The following table covers 9 films that contain chlorine. It shows their calculated ionisation energy, electron affinity and band gap, obtained with LDA in CP2K 2026.2. These results rest on structures relaxed with PBEsol, which is another method than the one used here.

| crystal | crystal structure | film | ionisation energy (eV) | electron affinity (eV) | band gap (eV) |
|---|---|---|---|---|---|
| CsHClF(010) | Ima2 | 6.9 Å | 6.864 | 2.0 | 4.838 |
| K3Na2Cl5(010) | Immm | 9.1 Å | 6.518 | 1.7 | 4.776 |
| RbCl(001) | rock salt | 13.1 Å | 6.217 | 1.7 | 4.552 |
| KTlCl2(10-10) | P-3m1 | 11.2 Å | 6.296 | 2.9 | 3.439 |
| Al2Ga2SbP2Cl3(100) | – | 10 Å, Sb at the surface | 5.217 | 4.0 | 1.225 |
| Al2Ga2AsP2Cl3(100) | – | 10 Å, As at the surface | 5.472 | 4.3 | 1.216 |
| Al2Ga2P3Cl3(100) | – | 10 Å, P at the surface | 5.678 | 4.5 | 1.196 |
| Si3SnCl(100) | – | 13 Å, H-capped, Cl at the surface | 5.982 | 5.2 | 0.780 |
| Ag5Br2Cl3(100) | Immm | 5.9 Å | 5.652 | 5.3 | 0.327 |

For the band gap, the two ends of the range are CsHClF(010) and Ag5Br2Cl3(100). CsHClF(010) sits at the top with 4.838 eV, and Ag5Br2Cl3(100) sits at the bottom with 0.327 eV. On the whole, a larger band gap goes with a smaller electron affinity in this table. A few crystals may not follow this. CsHClF(010) and RbCl(001) go against this tendency. CsHClF(010) has the larger band gap of the two (4.838 eV and 4.552 eV), but its electron affinity of 2.0 eV is larger than that of RbCl(001), which is 1.7 eV. The 3 crystals that contain gallium have a mean band gap of 1.212 eV. For the rest, the mean is 3.119 eV.